**Calculated band gaps of crystals that contain rubidium**

For 7 crystals that contain rubidium, the band gaps were calculated with PBE using GPAW, and the results are collected in the table below. The mean atomic mass is derived from the formula alone and is included for reference. With PBE, calculated band gaps tend to fall below the measured values.

```
crystal,mean atomic mass (u),band gap (eV)
Rb5Hg3 (P3m1),128.6,0.00
RbCuTe (P4/nmm),92.2,0.58
CsRbCa2Y2Te6 (Amm2),103.5,1.40
RbLaAsCl (R3m),83.7,1.87
Rb3ScI6 (Fm-3m),106.3,2.40
RbAlSiO4 (P6_3),29.2,4.55
RbKCa2F6 (Fm-3m),31.9,6.26
```

Sorting the table by mean atomic mass shows the band gap generally decreasing, with some exceptions. Compare Rb3ScI6 with RbCuTe: the former has the higher mean atomic mass, at 106.3 u against 92.2 u, but its band gap of 2.40 eV is larger than the 0.58 eV of RbCuTe. RbKCa2F6 tops the table for band gap with 6.26 eV, while Rb5Hg3 comes last with 0.00 eV.